### Point defects in crystals that contain nitrogen: density of states near the Fermi level, distance to the site's neighbours and change in volume per atom

The 6 point defects in crystals that contain nitrogen in the table are listed with their density of states near the Fermi level, distance to the site's neighbours and change in volume per atom. These were obtained from calculations with optB88-vdW in CP2K.

| crystal | crystal structure | defect | DOS within 0.4 eV of the Fermi level (states/eV per atom) | mean distance to neighbours (Å) | change in volume (%) |
|---|---|---|---|---|---|
| ScN | rock salt | 12.5% Hf | 0.1 | 2.2247 | −0.05 |
| VCrWN3 | P3m1 | 8.33% C | 0.6 | 2.1116 | 0.11 |
| Zr3Hf2N5 | R-3m | 20% O | 0.3 | 2.3371 | 0.13 |
| TaVWN3 | P-6 | 16.7% Nb | 0.6 | 2.1602 | 0.18 |
| Ca2N | R-3m | 8.33% C | 0.4 | 2.4828 | 1.42 |
| TiN | rock salt | Lu-doped, cell of 32 atoms | 0.4 | 2.2158 | 2.33 |

A larger distance to the site's neighbours generally goes with a lower density of states near the Fermi level. Ca2N with 8.33% C and ScN with 12.5% Hf run against this tendency. Ca2N with 8.33% C has the larger distance to the site's neighbours, 2.4828 Å against 2.2247 Å, but its density of states near the Fermi level, 0.4 states/eV per atom, is higher than the 0.1 states/eV per atom of ScN with 12.5% Hf. Compare ScN with 12.5% Hf and Lu-doped TiN: distance to the site's neighbours 2.2247 Å and 2.2158 Å, density of states near the Fermi level 0.1 states/eV per atom and 0.4 states/eV per atom. The first pair is close, the second is not.